In the unnamed code, with r2SCAN, the transverse speed of sound, Young's modulus and formation energy were calculated for 8 crystals of three elements, and the table reports the results.

| crystal | structure | transverse speed of sound (km/s) | Young's modulus (GPa) | formation energy (eV/atom) |
|---|---|---|---|---|
| Al3CuAg | P3m1 | 2.76 | 106 | -0.05 |
| GaIn2Sb3 | Imm2 | 2.14 | 64 | -0.23 |
| Al2RhIr | P3m1 | 2.64 | 186 | -0.37 |
| VPdPt | Pmmm | 2.71 | 265 | -0.46 |
| ZnTe2O5 | Pbcn | 2.38 | 84 | -1.21 |
| Ta2NbN3 | R32 | 4.43 | 606 | -1.34 |
| Sc3HfN4 | Pm-3m | 5.24 | 439 | -2.19 |
| TaAgO3 | R-3c | 2.94 | 210 | -2.23 |

Taken over the whole table, a higher Young's modulus is mostly found together with a higher transverse speed of sound. An exception is Al3CuAg against Al2RhIr: Al3CuAg has the higher transverse speed of sound of the two (2.76 km/s against 2.64 km/s), yet its Young's modulus of 106 GPa is lower than that of Al2RhIr (186 GPa). At 5.24 km/s, the transverse speed of sound of Sc3HfN4 is the highest in the set. That of GaIn2Sb3, 2.14 km/s, is the lowest.